## Crystals that contain gallium: Young's modulus, density, Debye temperature and longitudinal speed of sound

Using UPET 0.3.1 and PET-OMat-S, the Young's modulus, density, Debye temperature and longitudinal speed of sound were calculated for 8 crystals that contain gallium, as listed in the table below.

\begin{tabular}{lrrrrr}
\hline
crystal & structure & Young's modulus (GPa) & density (g/cm³) & elastic Debye temperature (K) & longitudinal speed of sound (km/s) \\
\hline
Al8GaInP10 & Pm & 114.5 & 2.76 & 484.1 & 7.1 \\
Al2Ga2AsP3 & Amm2 & 113.3 & 3.48 & 429.0 & 6.2 \\
Al2Ga2SbAs3 & R3m & 87.3 & 4.44 & 316.8 & 4.8 \\
Sc3Al3GaIn4BN12 & P3 & 177.0 & 4.96 & 524.9 & 7.0 \\
ScGa2InB4N8 & C2 & 300.9 & 5.25 & 755.5 & 8.5 \\
Y6ScGaN8 & C2/m & 233.6 & 5.74 & 556.4 & 7.0 \\
Cr4AlGa & P4/nmm & 210.6 & 6.65 & 518.5 & 5.8 \\
NbV2Ga & Ama2 & 91.5 & 7.28 & 288.9 & 5.2 \\
\hline
\end{tabular}

Crystals with a higher Debye temperature mostly have a higher Young's modulus as well. It does not hold for Al2Ga2SbAs3 and NbV2Ga. Here the crystal with the higher Debye temperature, Al2Ga2SbAs3 (316.8 K against 288.9 K), is also the one whose Young's modulus is lower (87.3 GPa against 91.5 GPa). Splitting the table helps here: 3 crystals contain scandium, with a mean Young's modulus of 237.2 GPa, against 123.4 GPa for the others. The highest Young's modulus belongs to ScGa2InB4N8, and the lowest to Al2Ga2SbAs3.